# Table of ionisation energy, electron affinity and surface energy for films that contain phosphorus

Calculations with PBEsol in Quantum ESPRESSO 7.5 were carried out for 8 films that contain phosphorus, and the resulting ionisation energy, electron affinity and surface energy are collected in the table.

```
crystal	crystal structure	film	ionisation energy (eV)	electron affinity (eV)	surface energy (J/m²)
Al2In3P5(100)	I-4m2	4.0 Å	5.444	3.85	0.65
GaIn4As3P2(11-20)	R3m	8.4 Å	5.054	4.00	0.53
GaIn2AsP2(11-20)	P3m1	4.1 Å	5.374	3.69	0.51
Al6SbAs3P2(10-10)	P31m	18.1 Å	5.293	3.92	0.79
Al3As2P(100)	I-4m2	6.0 Å	5.427	5.19	0.92
AlTlAsP(11-20)	P3m1	6.2 Å	5.388	4.63	0.58
Ga2AsP(100)	P-4m2	5.9 Å	5.112	4.97	0.83
Al4GaP5(100)	I-4	4.3 Å	5.780	5.09	1.24
```

Electron affinity and surface energy follow each other loosely: the crystals with a larger electron affinity are mostly those with a higher surface energy. A counterexample is given by GaIn4As3P2(11-20) and Al2In3P5(100). Although GaIn4As3P2(11-20) has the larger electron affinity (4.00 eV against 3.85 eV), a lower surface energy is obtained for it (0.53 J/m² against 0.65 J/m²). The smallest electron affinity is obtained for GaIn2AsP2(11-20) (3.69 eV) and the largest electron affinity for Al3As2P(100) (5.19 eV).